**Computed volume per atom and density across crystals with the hcp structure**

For each of 7 crystals with the hcp structure, the volume per atom and density were calculated with PBE+D4, using the unnamed code, and are entered in the table.

| crystal | volume per atom (Å³) | density (g/cm³) |
|---|---|---|
| Ru | 13.52 | 12.41 |
| Os | 14.03 | 22.52 |
| Ir | 14.20 | 22.48 |
| Re | 14.67 | 21.08 |
| Ti | 17.11 | 4.65 |
| In | 26.11 | 7.30 |
| Ca | 41.84 | 1.59 |

- Range of density: from 1.59 g/cm³ for Ca up to 22.52 g/cm³ for Os.
- Where the volume per atom is larger, the density tends to be lower.
- Against the trend, Ir has a density of 22.48 g/cm³, higher than the 12.41 g/cm³ of Ru, even though its volume per atom of 14.20 Å³ is larger than the 13.52 Å³ of Ru.
- Density is mean atomic mass over volume per atom. Ir takes up more room per atom than Ru, but its atoms are heavier on average (192.2 u against 101.1 u), and that is why it comes out denser.